## Calculated effective hole mass, band gap and effective electron mass for crystals of space group I-42d

This record gives calculated effective hole mass, band gap and effective electron mass for 7 crystals of space group I-42d. The calculations were run in VASP 6.6.1 with mBJ. Before these calculations, all structures were relaxed with r2SCAN. No calculation was needed for the mean atomic mass, which followed from the formula.

<table>
<tr><th>crystal</th><th>hole mass (mₑ)</th><th>band gap (eV)</th><th>mean atomic mass (u)</th><th>electron mass (mₑ)</th></tr>
<tr><td>ZnSnO2</td><td>1.724</td><td>0.64</td><td>54</td><td>0.512</td></tr>
<tr><td>ZnBeS2</td><td>0.583</td><td>4.38</td><td>35</td><td>0.435</td></tr>
<tr><td>MgSiAs2</td><td>0.314</td><td>1.90</td><td>51</td><td>0.385</td></tr>
<tr><td>ZnGeP2</td><td>0.285</td><td>1.91</td><td>50</td><td>0.402</td></tr>
<tr><td>BeGeAs2</td><td>0.232</td><td>1.25</td><td>58</td><td>0.349</td></tr>
<tr><td>CdSiAs2</td><td>0.226</td><td>1.46</td><td>73</td><td>0.106</td></tr>
<tr><td>CdGeAs2</td><td>0.112</td><td>0.57</td><td>84</td><td>0.052</td></tr>
</table>

As a rule, where the effective electron mass was larger, the effective hole mass was larger too. ZnGeP2 and MgSiAs2 went against this trend. ZnGeP2 had the larger effective electron mass of the two (0.402 mₑ against 0.385 mₑ), yet its effective hole mass was smaller: 0.285 mₑ against 0.314 mₑ. A mean effective electron mass of 0.450 mₑ was found for the 3 crystals that contain zinc, compared with 0.223 mₑ for the remainder.